We calculated the change in volume per atom, substitution energy and distance to the site's neighbours of 14 tin-doped crystals with PET-OMat-S+D3(BJ) in UPET, and the table collects the results.

```
crystal,crystal structure,defect,change in volume (%),substitution energy (eV),mean distance to neighbours (Å)
BiSbSe3,R3m,"Sn-doped, cell of 35 atoms",-0.3,-0.346,2.9417
SrHfSb2Te2,P4mm,"Sn-doped, cell of 24 atoms",-0.1,0.207,3.0114
GaInO3,R32,"Sn-doped, cell of 40 atoms",0.0,0.223,2.1142
Ga3InSe4,P3m1,"Sn-doped, cell of 48 atoms",0.0,0.637,2.6360
GaIn3Se3S,P3m1,"Sn-doped, −1.6% biaxial strain in the (0001) plane, cell of 32 atoms",0.5,0.835,2.6975
Na3Sb,Cmcm,"Sn-doped, −1.2% biaxial strain in the (11-20) plane, cell of 32 atoms",0.3,1.366,3.2445
SiS2,Ibam,"Sn-doped, cell of 48 atoms",1.4,1.433,2.3954
ZnS,zinc blende,"Sn-doped, cell of 32 atoms",3.5,2.037,2.7045
AlGaO3,R3c,"Sn-doped, cell of 40 atoms",1.5,2.233,2.0742
Al5As2P3,R3m,"Sn-doped, cell of 40 atoms",1.2,2.329,2.6014
CdTe,wurtzite,"Sn-doped, cell of 36 atoms",0.3,2.404,2.7843
Al2CS,P3m1,"Sn-doped, cell of 36 atoms",1.4,2.753,2.1007
HfTiS4,P-3m1,"Sn-doped, cell of 24 atoms",3.1,2.912,2.5603
LaAlO3,R-3c,"Sn-doped, cell of 40 atoms",3.3,5.426,2.0329
```

The largest change in volume per atom belongs to Sn-doped ZnS, at 3.5 %. The smallest belongs to Sn-doped BiSbSe3, at -0.3 %. Comparing any two crystals, the one with the higher substitution energy usually has the larger change in volume per atom too. Sn-doped CdTe and Sn-doped SiS2 go against this tendency: Sn-doped CdTe has the higher substitution energy (2.404 eV against 1.433 eV), yet its change in volume per atom, 0.3 %, is smaller than that of Sn-doped SiS2, 1.4 %. Of the crystals listed, 3 contain antimony. Their mean change in volume per atom is 0.0 %, compared with 1.5 % for the others. All defects here carry no charge. Their energies assume that atoms are exchanged with the pure elements.